The table lists 6 crystals of space group I-4m2 that contain selenium. For each, it gives the minimum direct gap and formation energy. All values were calculated with PBEsol+D3 in SIESTA.

```
crystal     minimum direct gap (eV)  formation energy (eV/atom)
Mg2HgSe2S                     1.274                      -0.970
Mg2HgTe2Se                    0.996                      -0.673
Cd5TeSe2S2                    0.636                      -0.519
Zn2HgSe2S                     0.613                      -0.508
Zn2HgTe2Se                    0.369                      -0.221
Cd2HgSe2S                     0.247                      -0.471
```

The top value of the formation energy belongs to Zn2HgTe2Se: -0.221 eV/atom. The bottom value belongs to Mg2HgSe2S: -0.970 eV/atom. There is an inverse trend here. Where the formation energy is higher, the minimum direct gap is mostly smaller. Not every pair fits. Zn2HgTe2Se has the higher formation energy, -0.221 eV/atom compared with -0.471 eV/atom for Cd2HgSe2S. Its minimum direct gap, 0.369 eV, is larger than the 0.247 eV of Cd2HgSe2S.